Computed Fermi velocity and transverse speed of sound across crystals that contain thorium

For 7 crystals that contain thorium, the Fermi velocity and transverse speed of sound were calculated with PBEsol using VASP. The results are given below.

| crystal | structure | mean Fermi velocity (×10⁵ m/s) | transverse speed of sound (km/s) |
|---|---|---|---|
| ThPt3 | Cu3Au type | 2.033 | 1.7 |
| ThZn2 | P6/mmm | 3.641 | 2.0 |
| ThCu2 | P6/mmm | 4.190 | 1.9 |
| ThC | rock salt | 4.368 | 2.6 |
| ThAl2 | P6/mmm | 4.419 | 3.0 |
| ThRh3 | Cu3Au type | 4.571 | 2.6 |
| ThN | rock salt | 7.414 | 2.8 |

The Fermi velocity and the transverse speed of sound generally rise together across the table. ThCu2 and ThZn2 run against this tendency: ThCu2 has the higher Fermi velocity (4.190 ×10⁵ m/s against 3.641 ×10⁵ m/s), yet its transverse speed of sound is lower (1.9 km/s against 2.0 km/s). ThAl2 shows the highest transverse speed of sound, 3.0 km/s, while ThPt3 shows the lowest transverse speed of sound, 1.7 km/s.